# The density, volume per atom and band gap of crystals that contain oxygen as calculated

Below are 11 crystals that contain oxygen with their density, volume per atom and band gap. All values are calculated, with PBEsol in GPAW.

| crystal | density (g/cm³) | volume per atom (Å³) | band gap (eV) |
|---|---|---|---|
| BaZrNbPbO6 (F-43m) | 7.500 | 13.8 | 0.00 |
| KBa2Ta3O9 (P-3m1) | 8.322 | 13.3 | 0.00 |
| Sr2RuSnO6 (I4/m) | 6.467 | 12.6 | 0.00 |
| GaInO3 (cubic perovskite) | 6.806 | 11.3 | 0.00 |
| Ba2LuRuO6 (Fm-3m) | 7.676 | 14.0 | 0.00 |
| YInCu2O4 (P-3m1) | 5.695 | 14.4 | 0.65 |
| CaTi2SnO6 (P4/mmm) | 4.993 | 11.7 | 0.92 |
| HfSn3O8 (Immm) | 7.476 | 12.3 | 1.73 |
| Zr3HfO8 (Pm-3m) | 7.471 | 10.7 | 3.34 |
| Zr2HfO6 (P-3m1) | 7.849 | 10.7 | 3.37 |
| LaLuYScO6 (R3) | 5.796 | 15.6 | 3.91 |

The 3 crystals that contain hafnium have a mean band gap of 2.81 eV, the others one of 0.69 eV. In these data the density shows no clear dependence on the band gap.